## A table of films that contain magnesium with their minimum direct gap, electron affinity and ionisation energy

We calculated the minimum direct gap, electron affinity and ionisation energy for 16 films that contain magnesium with LDA in SIESTA 5.4.2. The results are given in the table. The structures used here had first been relaxed with a different method, PBEsol.

\begin{tabular}{lrrrrr}
\hline
crystal & crystal structure & film & minimum direct gap (eV) & electron affinity (eV) & ionisation energy (eV) \\
\hline
Mg2SiSnN4(100) & I-4 & 11.8 Å & 0.23 & 5.1 & 5.315 \\
Mg3Zn2O5(100) & C2/m & 13.0 Å & 0.29 & 4.0 & 4.247 \\
Mg2SeS(11-20) & R-3m & 9.4 Å & 0.91 & 3.9 & 4.808 \\
MgZnCd2O4(11-20) & P3m1 & 6.8 Å & 1.03 & 4.8 & 5.786 \\
MgZn2CdO4(11-20) & P3m1 & 5.0 Å & 1.46 & 4.2 & 5.668 \\
MgGaInO4(11-20) & R3m & 8.4 Å & 1.76 & 4.5 & 6.206 \\
MgCdSe2(11-20) & P3m1 & 10.7 Å & 1.92 & 4.2 & 6.168 \\
Mg2Zn3CdO6(10-10) & P31m & 5.0 Å & 1.93 & 3.9 & 5.836 \\
MgTa2O6(001) & P4\_2/mnm & 13.8 Å & 2.54 & 5.0 & 7.563 \\
Mg4TeSe3(010) & Cm & 8.6 Å & 2.65 & 3.6 & 6.286 \\
MgAlGaO4(11-20) & R3m & 4.7 Å & 2.75 & 4.0 & 6.721 \\
MgTe(11-20) & wurtzite & 9.1 Å & 2.77 & 3.3 & 6.109 \\
Mg2BeSi3N6(110) & – & 10 Å, Be at the surface & 2.77 & 3.9 & 6.542 \\
MgZnO2(001) & I4\_1/amd & 8.5 Å & 2.89 & 3.3 & 4.873 \\
MgSiO3(100) & C2/m & 20.7 Å & 3.15 & 3.7 & 6.781 \\
MgF2(110) & rutile & 16.4 Å & 5.72 & 3.4 & 9.047 \\
\hline
\end{tabular}

Crystals with a larger electron affinity mostly had a smaller minimum direct gap, though the tendency was not strict. Comparing MgTa2O6(001) with Mg2SeS(11-20) gave a counterexample. The electron affinity of MgTa2O6(001), 5.0 eV, was larger than that of Mg2SeS(11-20), 3.9 eV, whereas its minimum direct gap, 2.54 eV, was larger than the 0.91 eV found for Mg2SeS(11-20). The comparison of MgGaInO4(11-20) and Mg3Zn2O5(100) gave a further exception. For MgGaInO4(11-20) the electron affinity came out larger, at 4.5 eV against 4.0 eV, and the minimum direct gap came out larger, at 1.76 eV against 0.29 eV.